### Crystals that contain antimony: volume per atom, formation energy and bulk modulus

Calculated volume per atom, formation energy and bulk modulus are tabulated for 16 crystals that contain antimony. Calculations were done with PET-MAD-S 1.6 in UPET.

| crystal | structure | volume per atom (Å³) | formation energy (eV/atom) | bulk modulus (GPa) |
|---|---|---|---|---|
| CuAgSb2S4 | Pmn2_1 | 22.4 | −0.30 | 37.68 |
| Cd2SbI | P4/mmm | 29.1 | −0.22 | 39.47 |
| Ga5InSb6 | P3m1 | 29.9 | −0.23 | 46.60 |
| GaIn2Sb2P | P3m1 | 29.8 | −0.24 | 49.67 |
| Al5GaSb6 | P31m | 29.4 | −0.25 | 51.28 |
| InBSb2 | R3m | 25.7 | 0.33 | 53.04 |
| Al2GaBSb4 | P3m1 | 26.4 | 0.03 | 57.13 |
| Ga4Sb2AsP | P3m1 | 25.1 | −0.29 | 58.24 |
| Al8Sb3As2P3 | P3m1 | 24.3 | −0.45 | 65.03 |
| Al12SbAs9P2 | Pm | 23.0 | −0.59 | 67.43 |
| Ga4SbP3 | P-43m | 22.2 | −0.38 | 68.90 |
| Zn2Si2SbAsP2 | P1 | 21.5 | −0.24 | 70.77 |
| Pd2Sb2TeSe | P2_1 | 23.0 | −0.39 | 75.55 |
| Zr10AlGaSb6 | P-31m | 21.3 | −0.84 | 101.56 |
| CdPdPtSb | P3m1 | 20.3 | −0.39 | 109.34 |
| Pt5PbSb | P4/mmm | 18.4 | −0.12 | 150.66 |

The highest bulk modulus is found for Pt5PbSb (150.66 GPa), the lowest for CuAgSb2S4 (37.68 GPa). A larger volume per atom mostly goes with a lower bulk modulus here. Compare Al2GaBSb4 (volume per atom 26.4 Å³, bulk modulus 57.13 GPa) with CuAgSb2S4 (volume per atom 22.4 Å³, bulk modulus 37.68 GPa). Al2GaBSb4 has the larger volume per atom, yet the higher bulk modulus.